## Iodine vacancies compared by outward shift of the neighbours and gap between filled and empty levels

This table covers 10 iodine vacancies and gives outward shift of the neighbours and gap between filled and empty levels for each. The values come from PBEsol calculations run in VASP.

| crystal | crystal structure | defect | mean outward shift of neighbours (Å) | gap between filled and empty levels (eV) |
|---|---|---|---|---|
| NaAlI4 | Pnma | I vacancy (site 1 of 3), cell of 23 atoms | −0.179 | 0.785 |
| NaI | rock salt | I vacancy, cell of 31 atoms | −0.078 | 0.167 |
| MgI2 | – | I vacancy, sheet, cell of 35 atoms | −0.059 | 0.749 |
| RbKIBr | P4/mmm | I vacancy, cell of 31 atoms | −0.059 | 0.153 |
| Ba2SbI | P3m1 | I vacancy, cell of 35 atoms | −0.030 | 0.205 |
| CaMg2I6 | – | I vacancy (next to 3 Mg), sheet, cell of 26 atoms | −0.028 | 0.576 |
| CsI | rock salt | I vacancy, cell of 31 atoms | −0.003 | 0.036 |
| Rb2PtI6 | Fm-3m | I vacancy, cell of 35 atoms | 0.051 | 0.000 |
| LaCI | – | I vacancy, sheet, cell of 23 atoms | 0.120 | 0.000 |
| CuI | zinc blende | I vacancy, cell of 31 atoms | 2.400 | 0.000 |

Sort the rows by outward shift of the neighbours, and the gap between filled and empty levels mostly falls. The I vacancy in CaMg2I6 and the I vacancy in RbKIBr go against this. The I vacancy in CaMg2I6 has the larger outward shift of the neighbours (−0.028 Å against −0.059 Å) but the larger gap between filled and empty levels (0.576 eV against 0.153 eV).